Calculations with PBEsol in SIESTA 5.4.2 gave the density, mean nearest-neighbour distance and formation energy listed here for 8 crystals that contain zirconium.

```
crystal,structure,density (g/cm³),mean nearest-neighbour distance (Å),formation energy (eV/atom)
Zr3TaSi3Ge,Pmm2,7.29,2.67,-0.55
ZrTiGe2,Pmmn,6.80,2.65,-0.62
Zr2TaSi2,P4/mbm,8.06,2.58,-0.91
Zr2WSi2,P4/mbm,8.38,2.55,-0.81
Zr4Ni4Si3Ge,Pm,7.07,2.47,-0.96
ZrHf5C5N,Cm,11.96,2.29,-1.27
Sr2ZrOsO6,P4/mmm,7.01,2.17,-2.70
ZrHfW2O8,C222,8.50,2.00,-2.67
```

Across the table, the formation energy tends to be higher in crystals whose mean nearest-neighbour distance is larger. Zr2TaSi2 and Zr2WSi2 go against this tendency. The mean nearest-neighbour distance of Zr2TaSi2 is larger (2.58 Å against 2.55 Å), yet its formation energy is lower: -0.91 eV/atom against -0.81 eV/atom.